For 10 crystals that contain copper I calculated the Fermi velocity and mean nearest-neighbour distance with PBEsol in VASP. The results are in the table that follows. Mean atomic mass is fixed by the formula, so it is not a result of these calculations.

```
crystal            mean atomic mass (u)  mean Fermi velocity (×10⁵ m/s)  mean nearest-neighbour distance (Å)
CuPd2Sn (Heusler)                 98.77                            9.00                                 2.70
AlCu3 (P-6m2)                     54.41                            8.62                                 2.53
Al2CuPt (P-3m1)                   78.15                            8.49                                 2.53
AlNiCu2 (P2/m)                    53.19                            5.49                                 2.48
NbCu (WC type)                    78.23                            5.12                                 2.73
Co2NiCu (P3m1)                    60.03                            3.50                                 2.42
NbAlCu2 (Heusler)                 61.75                            2.97                                 2.62
Co3Cu (I4/mmm)                    60.09                            2.41                                 2.47
CoNiCu (Imm2)                     60.39                            2.31                                 2.45
CuF (P6_3/mmc)                    41.27                            1.53                                 2.02
```

- In general, a larger mean nearest-neighbour distance goes with a higher mean atomic mass in this set, with some exceptions.
- I find that AlCu3 and CoNiCu break the tendency. AlCu3 has the larger mean nearest-neighbour distance (2.53 Å to 2.45 Å), while its mean atomic mass, 54.41 u, is lower than that of CoNiCu, 60.39 u.
- The same happens with AlNiCu2 and Co2NiCu. Although AlNiCu2 has the larger mean nearest-neighbour distance (2.48 Å versus 2.42 Å), its mean atomic mass is lower: 53.19 u against 60.03 u for Co2NiCu.
- No crystal in the table exceeds NbCu in mean nearest-neighbour distance (2.73 Å), and none falls below CuF (2.02 Å).